This section turns to 14 elemental crystals, whose minimum optical phonon frequency, density, maximum zone-centre phonon frequency without LO shift and mean nearest-neighbour distance were computed with CHGNet 0.3.0 as implemented in the chgnet package and are listed in the table that follows.

| crystal | structure | min. optical phonon at Γ (cm⁻¹) | density (g/cm³) | max. phonon at Γ, no LO shift (cm⁻¹) | mean nearest-neighbour distance (Å) |
|---|---|---|---|---|---|
| Mg | P6_3/mmc | 59.56 | 1.76 | 168 | 3.1785 |
| Be | hcp | 225.04 | 1.85 | 527 | 2.2511 |
| Si | Cmcm | 44.00 | 2.10 | 375 | 2.3496 |
| Si | P6_3/mmc | 148.25 | 2.29 | 410 | 2.3634 |
| B | R-3m | 88.30 | 2.46 | 1041 | 1.7319 |
| Sr | hcp | 43.64 | 2.65 | 87 | 4.2646 |
| Sr | P6_3/mmc | 30.79 | 2.65 | 87 | 4.2645 |
| Sb | R-3m | 53.21 | 6.60 | 54 | 2.9994 |
| Cu | Fd-3m | -101.16 | 8.47 | 393 | 2.4998 |
| Co | Fd-3m | -171.70 | 8.57 | 464 | 2.4284 |
| Lu | hcp | 42.10 | 9.73 | 86 | 3.4711 |
| Tc | hcp | -33.98 | 11.17 | 59 | 2.7177 |
| Hf | P6/mmm | -44.24 | 13.39 | 88 | 2.9455 |
| Ir | Fd-3m | -92.48 | 20.38 | 288 | 2.6984 |

Of all the crystals listed, Sr (hcp) shows the largest mean nearest-neighbour distance (4.2646 Å), while the smallest mean nearest-neighbour distance belongs to B (1.7319 Å). The maximum zone-centre phonon frequency without LO shift and the mean nearest-neighbour distance tend to run in opposite directions here: a higher maximum zone-centre phonon frequency without LO shift usually goes together with a smaller mean nearest-neighbour distance. An exception can be seen in Sr (hcp) compared with Sb, since Sr (hcp) has a higher maximum zone-centre phonon frequency without LO shift (87 cm⁻¹ as opposed to 54 cm⁻¹) but a larger mean nearest-neighbour distance (4.2646 Å as opposed to 2.9994 Å). The phonon frequencies listed in the table follow the usual convention, by which an imaginary frequency is given as a negative number, and the presence of such a mode means that the structure is unstable in this form.